Using vdW-DF-C09 as implemented in SIESTA, we computed the density, mean nearest-neighbour distance and formation energy of 11 crystals of four elements. The table below summarizes these values.

```
crystal      structure  density (g/cm³)  mean nearest-neighbour distance (Å)  formation energy (eV/atom)
Pd3Pt2IrGe3         Pm             13.6                                2.505                     -0.3490
TaPt2SnTe8        P2/m              8.6                                2.779                     -0.1575
TiPtSe2S2         C2/m              6.5                                2.468                     -0.8624
Nb2TeSe2S         P3m1              6.2                                2.601                     -0.8600
SrNb2SnO6       P4/mmm              6.2                                2.177                     -2.7025
Sr2TiSnO6       P4/mmm              5.7                                2.130                     -3.0051
GeBiSbS4         I-4m2              5.3                                2.732                     -0.3508
NbInSi2O8        I-4m2              5.0                                1.721                     -2.5974
Mg2HfTiO6       P4/mmm              5.0                                2.076                     -2.9256
Al3Ga3P2N4          Cm              4.1                                2.009                     -0.8112
Sr2Ca2GeSn      Pmn2_1              3.9                                3.166                     -0.7808
```

Crystals with a higher formation energy tend to have a larger mean nearest-neighbour distance as well. An exception is NbInSi2O8: its formation energy is higher than that of Sr2TiSnO6 (-2.5974 eV/atom against -3.0051 eV/atom), yet its mean nearest-neighbour distance is smaller (1.721 Å against 2.130 Å). Al3Ga3P2N4 and SrNb2SnO6 likewise do not follow the pattern: with a formation energy of -0.8112 eV/atom, Al3Ga3P2N4 lies above SrNb2SnO6 at -2.7025 eV/atom, but the mean nearest-neighbour distance of Al3Ga3P2N4, 2.009 Å, is smaller than the 2.177 Å found for SrNb2SnO6. The largest mean nearest-neighbour distance in the table belongs to Sr2Ca2GeSn (3.166 Å), and the smallest belongs to NbInSi2O8 (1.721 Å).